Using rVV10 in VASP, the gap between filled and empty levels and maximum atomic spin moment were calculated for 7 point defects in crystals that contain oxygen, and the results are tabulated below. The crystal structures had been relaxed beforehand with PBEsol.

| crystal | crystal structure | defect | gap between filled and empty levels (eV) | max. spin moment of an atom (μB) |
|---|---|---|---|---|
| MgZn3O4 | I-42m | Ni-doped, cell of 32 atoms | 0.00 | 1.54 |
| HfGeO4 | Pmn2_1 | V-doped, cell of 24 atoms | 0.17 | 0.89 |
| Si3GeO8 | Cmmm | N-doped, cell of 24 atoms | 0.62 | 0.54 |
| Y2TaNbO8 | C2 | N-doped, cell of 24 atoms | 0.70 | 0.48 |
| GaInO3 | R32 | In vacancy, cell of 39 atoms | 0.03 | 0.39 |
| SiO2 | P6_322 | 8.33% Sb | 0.46 | 0.23 |
| Sc2SnPbO6 | R3 | Sc vacancy (site 2 of 2), cell of 29 atoms | 0.00 | 0.19 |

No clear link between the gap between filled and empty levels and the maximum atomic spin moment appears in these data.